For 6 crystals of space group P3m1 that contain nitrogen, the volume per atom, maximum zone-centre phonon frequency without LO shift and formation energy given below were calculated with PBE+D3 using CP2K. Mean atomic masses derive from the formulas, not from the calculations.

| crystal | mean atomic mass (u) | volume per atom (Å³) | max. phonon at Γ, no LO shift (cm⁻¹) | formation energy (eV/atom) |
|---|---|---|---|---|
| AlIn3As3N | 76.28 | 24.05 | 667.15 | -0.180 |
| GaInAsN | 68.37 | 19.48 | 535.69 | -0.118 |
| Ga2InSbN2 | 67.34 | 17.47 | 616.07 | -0.236 |
| AlIn2AsN2 | 59.93 | 17.46 | 740.41 | -0.268 |
| InBPN | 42.65 | 13.98 | 918.02 | -0.197 |
| GaAlN2 | 31.18 | 11.09 | 700.82 | -1.004 |

The highest maximum zone-centre phonon frequency without LO shift, 918.02 cm⁻¹, belongs to InBPN, the lowest, 535.69 cm⁻¹, to GaInAsN. Maximum zone-centre phonon frequency without LO shift and volume per atom tend to move in opposite directions, a higher maximum zone-centre phonon frequency without LO shift mostly going with a smaller volume per atom. AlIn3As3N departs from this: its maximum zone-centre phonon frequency without LO shift is higher than that of GaInAsN (667.15 cm⁻¹ against 535.69 cm⁻¹), yet its volume per atom is larger (24.05 Å³ against 19.48 Å³). The mean maximum zone-centre phonon frequency without LO shift is 617.53 cm⁻¹ for the 3 crystals that contain gallium and 775.19 cm⁻¹ for the remainder.